## Calculated electron affinity, minimum direct gap and ionisation energy for films that contain oxygen

Here are 15 films that contain oxygen with their electron affinity, minimum direct gap and ionisation energy. The values were calculated with vdW-DF2, using SIESTA. The crystal structures themselves had been relaxed beforehand with a different method, PBEsol.

```
crystal           crystal structure                     film  electron affinity (eV)  minimum direct gap (eV)  ionisation energy (eV)
InGaZnO4(11-20)                 R3m                    8.3 Å                    4.92                      1.6                   6.407
Ba3In2O6(101)                I4/mmm                    4.1 Å                    3.30                      1.2                   4.479
Ga2O3(100)                     C2/m                   17.9 Å                    5.25                      2.2                   7.401
Pb2O3(010)                     Cmcm                   11.1 Å                    4.18                      1.3                   5.340
Mg2SiSnO6(100)                    –  10 Å, Sn at the surface                    4.37                      2.3                   6.707
KIO3(010)                    P2_1/m                    9.6 Å                    3.22                      3.3                   6.527
CdSnO3(0001)                    R-3                    5.0 Å                    4.42                      1.9                   6.293
ZrHfO4(001)                  P2_1/c                    5.4 Å                    3.52                      3.4                   6.870
Mg2TiSiO6(100)                    –  10 Å, Ti at the surface                    4.00                      3.0                   7.029
CaCdS2O8(010)                  Amm2                   10.4 Å                    4.22                      3.7                   7.798
In2O3(001)                     C2/m                   13.2 Å                    6.08                      0.8                   6.772
MgGeO3(001)                    C2/c                    5.1 Å                    4.10                      2.9                   6.830
YTaO4(010)                     P2/c                    5.4 Å                    3.15                      4.7                   7.819
ZnCd2HgO4(11-20)               P3m1                    8.7 Å                    5.22                      0.7                   5.858
Sc2O3(0001)                    R-3c                    4.7 Å                    1.75                      2.8                   4.078
```

The minimum direct gap is largest for YTaO4(010) (4.7 eV) and smallest for ZnCd2HgO4(11-20) (0.7 eV). The ionisation energy and the minimum direct gap mostly move together in this table, with a higher ionisation energy usually meaning a larger minimum direct gap. Compare In2O3(001) with Sc2O3(0001): the ionisation energy is 6.772 eV for In2O3(001) and 4.078 eV for Sc2O3(0001), so In2O3(001) has the higher ionisation energy. Even so, its minimum direct gap of 0.8 eV is smaller than the 2.8 eV of Sc2O3(0001). Another pair that does not fit is Ga2O3(100) and KIO3(010). Although Ga2O3(100) has the higher ionisation energy, at 7.401 eV versus 6.527 eV, its minimum direct gap is smaller: 2.2 eV against 3.3 eV for KIO3(010).